### Formation energy, density and volume per atom in crystals that contain mercury, calculated values

Values of formation energy, density and volume per atom for 6 crystals that contain mercury. They were calculated in Quantum ESPRESSO with PBEsol. The mean atomic mass is given for reference. It follows directly from the formula.

```
crystal      structure  formation energy (eV/atom)  density (g/cm³)  mean atomic mass (u)  volume per atom (Å³)
Ta2CuHgO6          R32                     -1.9291             10.1                    72                11.814
Tl2HgBiF6        Fm-3m                     -1.7301              7.5                    93                20.544
Cd3HgAs8          C222                     -0.0077              6.3                    95                24.847
Ca3Hg2          P4/mbm                     -0.5231              5.9                   104                29.171
Hg3Sb2           Pn-3m                      0.2206              9.1                   169                30.781
ZnHg7Te5Se3        R3m                     -0.1641              7.7                   147                31.672
```

Volume per atom and mean atomic mass tend to rise together. Where the volume per atom is larger, the mean atomic mass is mostly higher. ZnHg7Te5Se3 goes against this: its volume per atom is larger than that of Hg3Sb2 (31.672 Å³ against 30.781 Å³), yet its mean atomic mass is lower (147 u against 169 u). Volume per atom ranges from 11.814 Å³ for Ta2CuHgO6 to 31.672 Å³ for ZnHg7Te5Se3.